## Computed values of mean nearest-neighbour distance and surface energy for films that contain gold

Calculations with PBE in GPAW gave the mean nearest-neighbour distance and surface energy of 9 films that contain gold, which are collected in this table.

| crystal | crystal structure | film | mean nearest-neighbour distance (Å) | surface energy (J/m²) |
|---|---|---|---|---|
| ScAuSn(110) | half-Heusler | 9.2 Å | 2.77 | 1.24 |
| LaAuO2(11-20) | R-3m | 5.8 Å | 2.10 | 0.69 |
| InAu(110) | P4/mmm | 10.7 Å | 2.98 | 0.32 |
| Li4Mg2GaAu(11-20) | R3m | 11.5 Å | 2.75 | 0.75 |
| GaAu(001) | Pnma | 6.5 Å | 2.63 | 0.69 |
| Cu2AuSn(100) | Ama2 | 4.4 Å | 2.66 | 0.77 |
| NaAuO2(100) | C2/m | 11.9 Å | 2.15 | 0.20 |
| Cu2AgAuSn2(100) | I4mm | 8.4 Å | 2.67 | 0.70 |
| Au3Bi(100) | Pmmn | 11.6 Å | 2.91 | 0.63 |

The calculated mean nearest-neighbour distance was largest for InAu(110) (2.98 Å) and smallest for LaAuO2(11-20) (2.10 Å). The mean nearest-neighbour distances did not follow the surface energies in any clear way.